Computed effective electron mass, effective hole mass and band gap for single layers

Listed here are 11 single layers together with their effective electron mass, effective hole mass and band gap, which were computed with LDA using SIESTA. The calculations start from structures that had already been relaxed with rev-vdW-DF2.

```
crystal     electron mass (mₑ)  hole mass (mₑ)  band gap (eV)
ZnSnTe2                   0.33           0.184            1.1
GeSnSe2                   0.23           0.205            1.0
Ge2Sn2Se3S                0.20           0.259            0.8
ScGe2SbSe5                0.40           0.313            0.8
WMoTe4                    0.44           0.551            1.1
BN                        0.89           0.628            4.5
MoSe2                     0.57           0.688            1.5
MoTe2                     0.56           0.697            1.1
WMoO6                     0.47           1.198            1.0
GeSiO3                    1.37           1.488            4.3
PbC2O4                    1.96           2.198            2.9
```

There is a general tendency for the effective electron mass to be larger in crystals whose effective hole mass is larger. This is not without exceptions. WMoO6, whose effective hole mass of 1.198 mₑ is larger than that of BN (0.628 mₑ), has an effective electron mass of 0.47 mₑ, which is smaller than the 0.89 mₑ of BN. The comparison of Ge2Sn2Se3S with ZnSnTe2 yields an exception too, because the effective hole mass of Ge2Sn2Se3S is larger (0.259 mₑ against 0.184 mₑ) and yet its effective electron mass is smaller, 0.20 mₑ as opposed to 0.33 mₑ for ZnSnTe2.